## On the elastic constant C11, formation energy, shear modulus and transverse speed of sound of crystals of space group P-62m

We calculated the elastic constant C11, formation energy, shear modulus and transverse speed of sound of 10 crystals of space group P-62m with MACE-MPA-0 in MACE. The table reports the results.

| crystal | C11 (GPa) | formation energy (eV/atom) | shear modulus (GPa) | transverse speed of sound (km/s) |
|---|---|---|---|---|
| Sc10Si3Ge3 | 185.8 | -0.8080 | 64.8 | 4.08 |
| ZrPdSi | 223.9 | -0.9468 | 78.1 | 3.22 |
| TiPdSi | 222.9 | -0.8015 | 68.6 | 3.18 |
| ZrZnSi | 167.6 | -0.5242 | 58.2 | 3.10 |
| Zr6FeS2 | 195.8 | -0.7159 | 53.7 | 2.83 |
| Ni6BAs2 | 269.2 | -0.2605 | 54.6 | 2.53 |
| AlFe6Ge2 | 192.4 | -0.0724 | 35.0 | 2.16 |
| InPd5 | 200.8 | -0.3088 | 43.5 | 1.98 |
| ThCdIr | 142.1 | -0.6009 | 29.0 | 1.48 |
| Li6PtPb2 | 54.4 | -0.3201 | 13.5 | 1.45 |

On the whole, the crystals with the higher formation energy are those with the lower transverse speed of sound. Ni6BAs2 and ThCdIr form an exception. The formation energy of Ni6BAs2 (-0.2605 eV/atom) is higher than that of ThCdIr (-0.6009 eV/atom). Even so, the transverse speed of sound of Ni6BAs2 (2.53 km/s) is higher than that of ThCdIr (1.48 km/s). The comparison of AlFe6Ge2 and Li6PtPb2 likewise runs against the tendency. AlFe6Ge2 has a formation energy of -0.0724 eV/atom, which is higher than the -0.3201 eV/atom of Li6PtPb2. Its transverse speed of sound of 2.16 km/s is nevertheless higher than the 1.45 km/s of Li6PtPb2. Of the crystals in the table, 4 contain silicon. Their formation energy averages -0.7701 eV/atom, against -0.3798 eV/atom for the others.